Crystals of space group P3m1 and their minimum direct gaps

I calculated the minimum direct gaps of 9 crystals of space group P3m1 with PBE, running FLEUR, and set out the values in the table below. The crystal structures used here had previously been relaxed with PBEsol. Unlike the other columns, the mean atomic mass requires no calculation of the kind described here, since it is fixed by the formula.

| crystal | minimum direct gap (eV) | mean atomic mass (u) |
|---|---|---|
| CdHgS2 | 0.3 | 94.28 |
| MgCdS2 | 2.0 | 50.21 |
| ScAl2N3 | 3.1 | 23.49 |
| LiGaS2 | 0.7 | 35.20 |
| AlIn2As3 | 0.2 | 80.23 |
| AlIn2Sb3 | 0.2 | 103.65 |
| AlIn2P3 | 1.3 | 58.26 |
| YGa2N3 | 1.5 | 45.06 |
| ZnHgSeS | 0.3 | 94.25 |

Looking down the table, I see that the crystals with a higher mean atomic mass mostly show a smaller minimum direct gap. Consider CdHgS2 and AlIn2As3. The mean atomic mass is 94.28 u for CdHgS2 and 80.23 u for AlIn2As3, so CdHgS2 has the higher mean atomic mass. Its minimum direct gap, however, is larger: 0.3 eV, as against 0.2 eV.